### Computed volume per atom, lattice parameter c, formation energy and Fermi velocity for crystals of the CdI2 type that contain germanium

For 7 crystals of the CdI2 type that contain germanium, we calculated the volume per atom, lattice parameter c, formation energy and Fermi velocity with PBEsol, using VASP 6.6.1. The results are collected in the table below.

| crystal | volume per atom (Å³) | c (Å) | formation energy (eV/atom) | mean Fermi velocity (×10⁵ m/s) |
|---|---|---|---|---|
| LaGe2 | 23.2 | 4.236 | -0.7049 | 5.671 |
| EuGe2 | 22.3 | 4.514 | -0.6217 | 2.465 |
| NaGe2 | 23.2 | 5.005 | -0.0284 | 5.110 |
| BaGe2 | 26.9 | 5.239 | -0.5792 | 4.414 |
| CoGe2 | 14.1 | 5.539 | -0.0382 | 3.772 |
| Nb2Ge | 17.8 | 5.566 | -0.0270 | 5.008 |
| Ta2Ge | 17.7 | 5.678 | 0.0547 | 3.980 |

Crystals with a larger lattice parameter c tend to have a higher formation energy as well, though not necessarily without exceptions. The trend does not hold for BaGe2 and NaGe2. Although the lattice parameter c of BaGe2 is larger (5.239 Å versus 5.005 Å), its formation energy (-0.5792 eV/atom) is lower than that of NaGe2 (-0.0284 eV/atom). Looking at the lattice parameter c, the largest value belongs to Ta2Ge (5.678 Å) and the smallest to LaGe2 (4.236 Å).